For 9 crystals that contain ruthenium I computed minimum optical phonon frequency, volume per atom and density at the MACE-MPA-0 level in MACE. The table gives the values.

| crystal | min. optical phonon at Γ (cm⁻¹) | volume per atom (Å³) | density (g/cm³) |
|---|---|---|---|
| HfNbRu2O8 (C2/m) | 38.08 | 11.83 | 7.039 |
| Sc2RuN2O2 (P-6m2) | -109.51 | 11.89 | 5.007 |
| SrCaTiRuO6 (P4mm) | -79.73 | 12.19 | 5.077 |
| RbLaRu2O6 (P4/mmm) | 38.85 | 12.90 | 6.728 |
| Fe2PtRu (P4/mmm) | 102.84 | 13.80 | 12.271 |
| TiIrRuGe (P4mm) | 89.97 | 14.41 | 11.923 |
| TiRuPb4O8 (Cmmm) | -78.58 | 14.43 | 9.091 |
| RuWGe2 (Heusler) | 64.15 | 14.69 | 12.153 |
| ZnPdRuPb (P4mm) | 64.33 | 16.91 | 11.788 |

On the whole, a higher density goes with a higher minimum optical phonon frequency in this table. An exception is TiRuPb4O8: its density (9.091 g/cm³) is higher than that of RbLaRu2O6 (6.728 g/cm³), yet its minimum optical phonon frequency (-78.58 cm⁻¹) is lower than that of RbLaRu2O6 (38.85 cm⁻¹). I separated the 5 crystals that contain oxygen from the rest. Their mean density is 6.588 g/cm³, that of the rest 12.034 g/cm³. Of all the crystals, Fe2PtRu has the highest density, at 12.271 g/cm³, and Sc2RuN2O2 has the lowest, at 5.007 g/cm³. In the phonon table, I list imaginary frequencies as negative numbers. Wherever one appears, the structure is not stable in this form.